The table below collects the calculated density of states near the Fermi level, change in volume per atom and distance to the site's neighbours of 13 point defects in crystals that contain carbon, obtained with r2SCAN in the unnamed code.

```
crystal	crystal structure	defect	DOS within 0.4 eV of the Fermi level (states/eV per atom)	change in volume (%)	mean distance to neighbours (Å)
ThNi2B2C	I4/mmm	Cu-doped, cell of 30 atoms	0.486	0.60	2.17
Ge3C	C2/m	16.7% Sb	0.144	8.46	2.23
In2CO	R3m	N-doped, cell of 28 atoms	0.161	-0.38	2.19
Nb2C	CdI2 type	11.1% N, −1% biaxial strain in the (0001) plane	0.375	-0.20	2.17
Nb2CN	Imm2	Cl-doped, cell of 32 atoms	0.425	2.67	2.40
Ti2CN	R-3m	14.3% Se	0.335	5.61	2.39
Mn3SnC	Pm-3m	Ge-doped, cell of 40 atoms	0.564	5.34	2.32
TiTa3C3	R3m	4.76% P	0.392	1.66	2.36
TaC	rock salt	3.7% Al	0.285	-0.46	2.18
Ti3AlC	Pm-3m	N-doped, cell of 35 atoms	0.659	-0.59	2.06
Ti7C3N4	R3m	8.33% S	0.315	2.78	2.37
Cr23C6	Fm-3m	B-doped, cell of 29 atoms	0.777	0.69	2.13
NbSi5C6	P3m1	B-doped, cell of 48 atoms	0.204	0.95	1.93
```

Within this set, knowing the change in volume per atom gives no clear indication of the density of states near the Fermi level. The density of states near the Fermi level ranges from 0.144 states/eV per atom for Ge3C with 16.7% Sb to 0.777 states/eV per atom for B-doped Cr23C6.